**Density of states at the Fermi level, bulk modulus and shear modulus of crystals that contain selenium**

The table below lists density of states at the Fermi level, bulk modulus and shear modulus for 13 crystals that contain selenium. These are calculated values, obtained with PBE+D3(BJ) using the unnamed plane-wave code.

```
crystal    structure  DOS at the Fermi level (states/eV per atom)  bulk modulus (GPa)  shear modulus (GPa)
Re2SeS3         P3m1                                        0.864                50.3                   31
NbWSeS3         P3m1                                        0.450                59.4                   37
ReMoSe2S2       P3m1                                        0.513                55.8                   39
InSe       NiAs type                                        0.297                54.2                   27
TiSnSe4         P2/m                                        0.290                38.3                   18
HfSnSe2S2       P2/m                                        0.144                34.8                   19
ZrSnSe4         P2/m                                        0.249                35.3                   17
SnSeS          P-3m1                                        0.441                34.7                   21
HfSnSe4         P2/m                                        0.242                35.1                   18
GeSnSe4        P-3m1                                        0.165                36.5                   18
NbMoSe2S2       P3m1                                        0.498                55.7                   30
TaSe2       P6_3/mmc                                        0.919                51.1                   26
TaSnSe4         P2/m                                        0.490                36.3                   23
```

On the whole, the density of states at the Fermi level rises along with the shear modulus: where the shear modulus is higher, the density of states at the Fermi level is usually higher too. The trend does not hold everywhere. NbWSeS3 has a higher shear modulus than TaSe2 (37 GPa vs. 26 GPa), and still its density of states at the Fermi level (0.450 states/eV per atom) is lower than that of TaSe2 (0.919 states/eV per atom). The mean density of states at the Fermi level is 0.289 states/eV per atom for the 7 crystals that contain tin and 0.590 states/eV per atom for all the others. The series TiSnSe4 0.290 states/eV per atom, ZrSnSe4 0.249 states/eV per atom, HfSnSe4 0.242 states/eV per atom changes one element down a group, and the density of states at the Fermi level decreases each time. Of all the entries, TaSe2 comes out with the highest density of states at the Fermi level (0.919 states/eV per atom) and HfSnSe2S2 with the lowest (0.144 states/eV per atom). These calculations do not show which of the crystals can be made in practice, and some are known only on paper.